**Table of minimum direct gap and ionisation energy for films with (100) faces**

This table holds 18 films with (100) faces. Its columns give the minimum direct gap and ionisation energy. All values came from PBE+D3 calculations in CP2K. Before these calculations, the structures were relaxed with PBE.

| crystal | crystal structure | film | minimum direct gap (eV) | ionisation energy (eV) |
|---|---|---|---|---|
| Al2Ga2InSb5(100) | Imm2 | 6.7 Å | 0.4 | 4.71 |
| CuBiSeO(100) | P4/nmm | 4.0 Å | 0.5 | 3.99 |
| GaIn2Sb3(100) | I-4m2 | 4.6 Å | 0.8 | 4.71 |
| GaIn4As3P2(100) | Imm2 | 8.5 Å | 0.9 | 5.01 |
| SnO2(100) | I4/m | 10.8 Å | 1.0 | 7.55 |
| Mg5CdO6(100) | C2/m | 9.2 Å | 1.0 | 4.55 |
| CuAgAs2S2(100) | Pmn2_1 | 5.8 Å | 1.1 | 5.05 |
| Ga2In3P5(100) | I-4m2 | 8.2 Å | 1.3 | 5.27 |
| Na2BiSbO4(100) | C2 | 14.7 Å | 1.5 | 5.49 |
| InHO2(100) | Pmn2_1 | 10.0 Å | 1.6 | 6.49 |
| MgSnO2(100) | P4/nmm | 6.2 Å | 1.9 | 5.52 |
| SnSiO4(100) | P-42_1m | 6.8 Å | 1.9 | 7.77 |
| SnCO4(100) | I-4 | 4.8 Å | 2.0 | 7.81 |
| GeO2(100) | Pbcn | 4.4 Å | 2.0 | 7.99 |
| MgZnO2(100) | Pmn2_1 | 8.3 Å | 2.1 | 5.84 |
| CaH2(100) | Pnma | 14.8 Å | 3.6 | 5.62 |
| Si2CN4(100) | Aea2 | 8.3 Å | 3.7 | 6.70 |
| CsLiBr2(100) | P4/nmm | 7.8 Å | 4.0 | 5.85 |

- Minimum direct gap and ionisation energy tended to rise together. A larger minimum direct gap usually came with a higher ionisation energy.
- MgSnO2(100) went against this. Its minimum direct gap was larger than that of SnO2(100) (1.9 eV against 1.0 eV). Yet its ionisation energy was lower: 5.52 eV against 7.55 eV.
- Another case went against the trend. We compared CaH2(100) with SnSiO4(100). The minimum direct gap was larger for CaH2(100) (3.6 eV against 1.9 eV). The ionisation energy of CaH2(100) was lower than that of SnSiO4(100), though (5.62 eV against 7.77 eV).
- The 4 crystals that contain gallium had a mean minimum direct gap of 0.9 eV. The others averaged 2.0 eV.
- The minimum direct gap was largest for CsLiBr2(100) (4.0 eV) and smallest for Al2Ga2InSb5(100) (0.4 eV).